**Calculated maximum gap near the Fermi level, maximum atomic spin moment and distance to the site's neighbours of point defects in crystals that contain zinc**

Calculated values of maximum gap near the Fermi level, maximum atomic spin moment and distance to the site's neighbours are reported here for 7 point defects in crystals that contain zinc. They were obtained with the unnamed plane-wave code at the PBEsol level.

```
crystal    crystal structure                                              defect  max. gap near the Fermi level (eV)  max. spin moment of an atom (μB)  mean distance to neighbours (Å)
MgZnO2                  R-3m  12.5% Au, −1.5% biaxial strain in the (0001) plane                               0.289                               0.5                           2.2814
ZnO              zinc blende                          Mn-doped, cell of 54 atoms                               0.329                               3.9                           2.0018
ZnS                 wurtzite                          Pt-doped, cell of 36 atoms                               1.073                               0.8                           2.3590
Mg2ZnO3                P-3m1                          Cu-doped, cell of 48 atoms                               1.324                               0.6                           2.1239
Mg2ZnSe2S             Cmc2_1                          As-doped, cell of 48 atoms                               1.723                               0.3                           2.5637
ZnSiO3                  Imm2                                             8.33% N                               1.789                               0.5                           1.8062
ZnSnF6                   R-3                          Ga-doped, cell of 32 atoms                               3.830                               0.1                           1.9111
```

The maximum gap near the Fermi level ranges from 0.289 eV for MgZnO2 with 12.5% Au to 3.830 eV for Ga-doped ZnSnF6. As a rule, though not in every case, the maximum atomic spin moment is smaller for crystals whose maximum gap near the Fermi level is larger.

The trend does not hold for Pt-doped ZnS and MgZnO2 with 12.5% Au. The maximum gap near the Fermi level is larger for Pt-doped ZnS (1.073 eV) than for MgZnO2 with 12.5% Au (0.289 eV), but the maximum atomic spin moment of Pt-doped ZnS, 0.8 μB, is larger than the 0.5 μB of MgZnO2 with 12.5% Au. Taking the 4 entries that contain oxygen separately, we obtain a mean maximum gap near the Fermi level of 0.933 eV, against 2.209 eV for the rest of the table.